**Maximum atomic spin moment, change in volume per atom and substitution energy of gold-doped crystals**

Table below has 6 gold-doped crystals. Columns: maximum atomic spin moment, change in volume per atom and substitution energy. All values calculated with PBEsol in VASP.

| crystal | crystal structure | defect | max. spin moment of an atom (μB) | change in volume (%) | substitution energy (eV) |
|---|---|---|---|---|---|
| NiF2 | P4_2/mnm | Au-doped, cell of 24 atoms | 1.7 | 4.55 | 3.46 |
| Mg3ZnO4 | C2/m | Au-doped, cell of 32 atoms | 0.5 | 2.91 | 4.79 |
| FeAl2O4 | spinel | Au-doped, cell of 28 atoms | 3.7 | 2.80 | 2.61 |
| TaCo2 | cubic Laves | Au-doped, cell of 24 atoms | 0.2 | 2.60 | 1.19 |
| Rb2PtCl4 | P4/mmm | Au-doped, cell of 28 atoms | 0.4 | 0.68 | 0.68 |
| FeNi6Pt | Fm-3m | Au-doped, cell of 32 atoms | 3.0 | 0.44 | 0.74 |

Largest value of change in volume per atom is for Au-doped NiF2 (4.55 %). Smallest is for Au-doped FeNi6Pt (0.44 %). Sorting by change in volume per atom roughly sorts by substitution energy too. A larger change in volume per atom mostly goes with a higher substitution energy. Au-doped NiF2 and Au-doped Mg3ZnO4 go against this. Change in volume per atom: 4.55 % for Au-doped NiF2, 2.91 % for Au-doped Mg3ZnO4. Substitution energy: 3.46 eV for Au-doped NiF2, 4.79 eV for Au-doped Mg3ZnO4. So Au-doped NiF2 has the larger change in volume per atom but the lower substitution energy. Defect energies are for atoms exchanged with the pure elements. The defects carry no charge.